This file holds volume per atom and lattice parameter c for 13 crystals of space group P-6 that contain tin. The values come from PBE calculations run in VASP 6.6.1. The mean atomic mass is not a calculated result. It follows from the formula.

```
crystal     mean atomic mass (u)  volume per atom (Å³)  c (Å)
CdW6SnSe6                    129                 21.74  4.565
CaHgSnSe3                     99                 34.98  4.423
Ge3Sn3P8                      59                 27.08  3.833
Ge3Sn3P6N2                    56                 23.44  3.830
Pt6SiGeSn                    154                 16.25  3.670
Pt6SiSn2                     160                 17.17  3.631
Co6SiGeSn                     64                 12.84  3.562
Pd6SiGeSn                     95                 15.90  3.546
Ge3Sn3P5N3                    55                 21.07  3.495
Ni6SiGeSn                     64                 12.88  3.362
Ge3Sn3P2N6                    51                 18.03  3.302
Ge3Sn3N8                      49                 14.69  3.278
GaNi6SnP                      64                 12.64  3.228
```

Crystals with a larger volume per atom mostly have a larger lattice parameter c as well. There are exceptions. One exception is Ge3Sn3P2N6. It has a larger volume per atom than Co6SiGeSn (18.03 Å³ against 12.84 Å³), but its lattice parameter c is smaller (3.302 Å against 3.562 Å). The lattice parameter c increases step by step down the group: Ni6SiGeSn 3.362 Å, Pd6SiGeSn 3.546 Å, Pt6SiGeSn 3.670 Å. Among these crystals, the lattice parameter c of CdW6SnSe6 is largest, at 4.565 Å. The lattice parameter c of GaNi6SnP is smallest, at 3.228 Å. Whether a crystal can be made is not shown by these calculations. Some entries are known only in theory.